The Poisson's ratio, Young's modulus and Debye temperature shown here for 11 crystals of space group Fd-3m come from MACE-MPA-0 calculations run in MACE.

```
crystal	Poisson's ratio	Young's modulus (GPa)	elastic Debye temperature (K)
TiO2	0.4269	35.2	305.45
In3Te4	0.3892	26.2	131.08
RbOs2Se6	0.3191	41.0	173.94
Hg2Ir2O7	0.3180	174.7	355.98
Co3Te4	0.2936	112.0	284.52
Cd2Bi2O7	0.2812	134.9	352.35
CoRh	0.2726	304.8	479.83
Cd2Sb2O7	0.2685	203.3	485.00
Lu2Ge2O7	0.2643	291.9	554.10
LiInTe2	0.2635	43.3	190.27
CsSe2O6	0.2261	163.8	494.35
```

The Young's modulus ranges from 26.2 GPa for In3Te4 up to 304.8 GPa for CoRh. There is a general tendency here: the Young's modulus is mostly higher where the Debye temperature is higher. Not every pair fits. The Debye temperature of TiO2 is higher than that of LiInTe2 (305.45 K against 190.27 K), and still the Young's modulus of TiO2 is lower (35.2 GPa against 43.3 GPa). On average, the Young's modulus is 60.5 GPa for the 3 crystals that contain tellurium and 168.7 GPa for the rest.